**Gap between filled and empty levels and maximum atomic spin moment of point defects in crystals that contain nitrogen**

The gap between filled and empty levels and maximum atomic spin moment of 16 point defects in crystals that contain nitrogen were calculated with r2SCAN+D3(BJ)-ATM. The program was the unnamed code. The results are in the table. Before these calculations, the structures had been relaxed with r2SCAN.

```
crystal,crystal structure,defect,gap between filled and empty levels (eV),max. spin moment of an atom (μB)
ScInN2,Pmn2_1,"C-doped, cell of 32 atoms",0.979,0.5
SiGe5N8,I-4,"N vacancy (next to 3 Ge), cell of 27 atoms",0.461,0.1
GaAlN2,Cm,"N vacancy (site 4 of 6), cell of 35 atoms",0.262,0.0
ZnN6,C2,"Cl interstitial, cell of 29 atoms",0.315,0.1
YScAlGaN4,Pm,"N vacancy (next to 2 Ga, 1 Sc and 1 Y), cell of 31 atoms",0.314,0.1
Al3GaIn2N6,P3m1,"Si-doped, cell of 36 atoms",0.000,0.2
ScAl2GaN4,Pm,"Al vacancy (site 2 of 2), cell of 31 atoms",0.794,0.6
YSc2In2N5,Imm2,"C-doped, cell of 30 atoms",0.142,0.5
Ca2Mg4AsN3,Cm,"La-doped, cell of 30 atoms",0.201,0.1
Li2PNO2,Cmc2_1,"N interstitial, cell of 49 atoms",1.519,0.2
AlGa3P2N2,Cm,"Ga vacancy (next to 2 N), cell of 31 atoms",0.000,0.2
ZnGeN2,Pna2_1,"Ag-doped, cell of 32 atoms",0.000,0.3
Sr6AlGaN6,P-6,"Si-doped, cell of 28 atoms",0.000,0.2
Sr6GaN5,P6_3/mcm,"C-doped, cell of 24 atoms",0.608,0.4
NaNO3,R-3c,"N vacancy, cell of 29 atoms",1.793,0.3
YSc5In2N8,R3m,"Si-doped, cell of 48 atoms",0.295,0.2
```

The gap between filled and empty levels and the maximum atomic spin moment show no clear relation in this table.